Calculated lattice parameter a, maximum zone-centre phonon frequency without LO shift and c-axis lattice thermal conductivity at 300 K of crystals of space group P3m1 that contain phosphorus

This table covers 8 crystals of space group P3m1 that contain phosphorus. For each of them it gives the lattice parameter a, maximum zone-centre phonon frequency without LO shift and c-axis lattice thermal conductivity at 300 K. The values come from PBEsol calculations run in the unnamed plane-wave code.

| crystal | a (Å) | max. phonon at Γ, no LO shift (cm⁻¹) | c-axis lattice thermal conductivity at 300 K (W/(m K)) |
|---|---|---|---|
| Ga6SbP5 | 3.91 | 371 | 9.4 |
| Ga6SbAs3P2 | 3.99 | 355 | 11.0 |
| In6SbAs3P2 | 4.29 | 310 | 6.8 |
| Al6As5P | 3.98 | 434 | 29.1 |
| Al5GaP6 | 3.86 | 476 | 29.2 |
| Ga3SbP2 | 4.00 | 357 | 15.4 |
| Ga2InAs2P | 4.04 | 346 | 13.1 |
| In6Sb2AsP3 | 4.33 | 310 | 5.7 |

Al5GaP6 has the highest c-axis lattice thermal conductivity at 300 K of the table, 29.2 W/(m K). In6Sb2AsP3 has the lowest, 5.7 W/(m K). The table shows a tendency. A higher c-axis lattice thermal conductivity at 300 K usually comes with a higher maximum zone-centre phonon frequency without LO shift. Ga2InAs2P and Ga6SbP5 go against this tendency. Ga2InAs2P has the higher c-axis lattice thermal conductivity at 300 K, 13.1 W/(m K) against 9.4 W/(m K). Yet its maximum zone-centre phonon frequency without LO shift is lower, 346 cm⁻¹ against 371 cm⁻¹.